# Crystals of space group P-6m2: maximum zone-centre phonon frequency without LO shift, mean nearest-neighbour distance and minimum optical phonon frequency

For 16 crystals of space group P-6m2, the maximum zone-centre phonon frequency without LO shift, mean nearest-neighbour distance and minimum optical phonon frequency were calculated at the PET-OMAD-S+D3(BJ) level in UPET. The results are tabulated below.

| crystal | max. phonon at Γ, no LO shift (cm⁻¹) | mean nearest-neighbour distance (Å) | min. optical phonon at Γ (cm⁻¹) |
|---|---|---|---|
| YHSe | 1148.83 | 2.40 | 207.7 |
| Sc5AlN6 | 774.85 | 2.09 | 139.4 |
| AlBPN | 1009.28 | 1.82 | 74.8 |
| AlGa3B4P4N4 | 978.94 | 1.83 | 70.4 |
| NaTaSeS | 377.73 | 2.58 | 42.7 |
| WMoTe2S2 | 425.94 | 2.55 | 37.4 |
| MoSeS | 451.88 | 2.44 | 37.2 |
| WMoS4 | 467.96 | 2.38 | 37.2 |
| WMoSe4 | 357.80 | 2.51 | 31.7 |
| Ca2BrCl3 | 306.70 | 2.64 | 28.9 |
| WMo3S8 | 469.79 | 2.38 | 25.5 |
| Cd2BrCl3 | 311.08 | 2.53 | -27.5 |
| AlBAsN | 949.61 | 1.87 | -131.6 |
| Be2GaN2Cl | 737.40 | 1.88 | -178.1 |
| B2PN | 1356.29 | 1.68 | -243.3 |
| AlGa3B4Sb4N4 | 934.91 | 2.00 | -282.4 |

- The mean nearest-neighbour distance ranged from 1.68 Å for B2PN to 2.64 Å for Ca2BrCl3.
- Crystals with a higher maximum zone-centre phonon frequency without LO shift generally had a smaller mean nearest-neighbour distance.
- Against the tendency, YHSe shows a higher maximum zone-centre phonon frequency without LO shift than Be2GaN2Cl (1148.83 cm⁻¹ vs. 737.40 cm⁻¹), while its mean nearest-neighbour distance is larger (2.40 Å vs. 1.88 Å).

Where the table listed a negative phonon frequency, this stood for an imaginary frequency. The structure in question was therefore not stable as given.